# Density and mean nearest-neighbour distance of crystals that contain cadmium

Here are the density and mean nearest-neighbour distance of 13 crystals that contain cadmium, as obtained from MACE-MPA-0+D3(BJ) calculations with MACE. The mean atomic mass is not a calculated result. It follows directly from the chemical formula.

```
crystal,structure,mean atomic mass (u),density (g/cm³),mean nearest-neighbour distance (Å)
CsCdN3O6,R3,35,3.815,1.544
MgCdO2,P-4m2,42,4.972,2.043
Cd2As2O7,C2/m,44,5.180,1.808
Mg2ZnCd2S5,Imm2,50,3.624,2.431
ZnCd3O4,C2/m,58,7.828,2.251
CdS,NiAs type,72,5.960,2.721
CdBr2,R-3m,91,5.278,2.796
CdHgS2,Pmn2_1,94,6.089,2.547
Cd4HgSe5,P6_3mc,105,5.961,2.661
Cd2TeSe,Cm,108,5.618,2.708
CdHg3Br8,Pmm2,113,5.621,2.660
CdSb,Pbca,117,6.755,2.804
CdHg4Te5,Imm2,155,7.303,2.836
```

There is a tendency for the density to be higher where the mean atomic mass is higher. CdHg3Br8 has a higher mean atomic mass than ZnCd3O4 (113 u vs. 58 u), yet the density of CdHg3Br8 is lower: 5.621 g/cm³ vs. 7.828 g/cm³. Although the atoms in CdHg3Br8 are heavier, CdHg3Br8 has the lower density because they take up more room, 33.3 Å³ per atom compared with 12.4 Å³ for ZnCd3O4. Since density is mean atomic mass over volume per atom, that accounts for it fully. ZnCd3O4 has the highest density in the table at 7.828 g/cm³, and Mg2ZnCd2S5 the lowest density at 3.624 g/cm³.